### Mean nearest-neighbour distance, effective hole mass and band gap of crystals that contain phosphorus

Below are the mean nearest-neighbour distance, effective hole mass and band gap of 8 crystals that contain phosphorus. The values come from PBE+D4 calculations done in CP2K, not from measurement.

| crystal | mean nearest-neighbour distance (Å) | hole mass (mₑ) | band gap (eV) |
|---|---|---|---|
| Ba6Bi2PN (P-6m2) | 3.048 | 0.104 | 0.343 |
| Al6Sb2As3P (Cm) | 2.455 | 0.248 | 1.210 |
| Al2Ga2As3P (Cm) | 2.409 | 0.184 | 1.061 |
| AlGa2InP4 (P-4m2) | 2.389 | 0.231 | 1.407 |
| Al3GaInP5 (Imm2) | 2.382 | 0.319 | 1.426 |
| LuPO4 (P6_222) | 1.666 | 4.039 | 5.474 |
| SbPO4 (P2_1/m) | 1.643 | 0.812 | 3.737 |
| LiPH2O2 (C2/m) | 1.542 | 4.122 | 5.384 |

LuPO4 has the largest band gap in the table, 5.474 eV, and Ba6Bi2PN the smallest, 0.343 eV. As a rule, the effective hole mass tends to be larger where the band gap is larger. Compare AlGa2InP4 and Al6Sb2As3P: AlGa2InP4 has a larger band gap, 1.407 eV against 1.210 eV, and still its effective hole mass of 0.231 mₑ is smaller than the 0.248 mₑ of Al6Sb2As3P. If we take only the 3 crystals that contain oxygen, the mean band gap is 4.865 eV, compared with 1.089 eV for the remaining ones. Measured band gaps are usually larger than those calculated with PBE+D4.